**The lattice parameter c, band gap, volume per atom and density of crystals of space group I4mm that contain nitrogen**

For 7 crystals of space group I4mm that contain nitrogen we have calculated the lattice parameter c, band gap, volume per atom and density with LDA, using CP2K 2026.2, and the results are collected in the following table. As a rule, band gaps from LDA come out smaller than measured values.

| crystal | c (Å) | band gap (eV) | volume per atom (Å³) | density (g/cm³) |
|---|---|---|---|---|
| YScAlN3 | 13.2674 | 0.17 | 11.37 | 4.9 |
| ScAlGaN3 | 12.5030 | 0.64 | 9.53 | 5.3 |
| YScGaN3 | 13.9154 | 0.52 | 11.74 | 5.8 |
| ZrAlMoN3 | 12.9335 | 0.00 | 9.91 | 7.2 |
| YScInN3 | 13.9053 | 0.48 | 12.48 | 6.4 |
| YAlInN3 | 13.1863 | 0.89 | 11.79 | 6.4 |
| YScBN3 | 11.8145 | 0.00 | 11.31 | 4.6 |

In most cases, a crystal with a larger lattice parameter c also has a larger volume per atom, though this should be read as a tendency rather than a strict rule. YScAlN3 is one case that doesn't fit. Its lattice parameter c of 13.2674 Å is larger than the 13.1863 Å of YAlInN3. Its volume per atom of 11.37 Å³ is smaller than the 11.79 Å³ of YAlInN3. Consider YScBN3 11.8145 Å, YScAlN3 13.2674 Å, YScGaN3 13.9154 Å, YScInN3 13.9053 Å. Here one element moves down its group of the periodic table, and the lattice parameter c goes up at some steps and down at others. In the table, YScGaN3 has the largest lattice parameter c and YScBN3 the smallest, with values of 13.9154 Å and 11.8145 Å respectively.